**Band gaps of crystals of space group R3m that contain antimony**

The table below holds 9 crystals of space group R3m that contain antimony. Its columns give the band gaps. The values come from calculations with PW91 in FLEUR MaX-R8.1. The geometries come from an earlier relaxation with PBEsol. The column for mean atomic mass comes from the chemical formula alone.

| crystal | mean atomic mass (u) | band gap (eV) |
|---|---|---|
| Ga2In2SbAs3 | 89.45 | 0.00 |
| B2SbP | 43.59 | 0.39 |
| B4Sb2AsP | 49.08 | 0.54 |
| AlBSbAs | 58.62 | 0.70 |
| Ga2SbAs | 84.03 | 0.00 |
| In3Au2Sb | 143.36 | 0.00 |
| AlIn3Sb2P2 | 84.61 | 0.00 |
| B2SbAs | 54.58 | 0.71 |
| AlGaSbAs | 73.35 | 0.42 |

Split the table into two groups. The 4 crystals that contain boron average 0.58 eV in band gap. The rest average 0.08 eV. A higher mean atomic mass usually means a smaller band gap in this table. The link is a tendency, not an exact one. One exception is AlBSbAs against B2SbP. AlBSbAs has the higher mean atomic mass (58.62 u against 43.59 u). Yet its band gap is larger: 0.70 eV against 0.39 eV. Calculations of this kind do not show whether all of these crystals can be made. Some of them exist only on paper.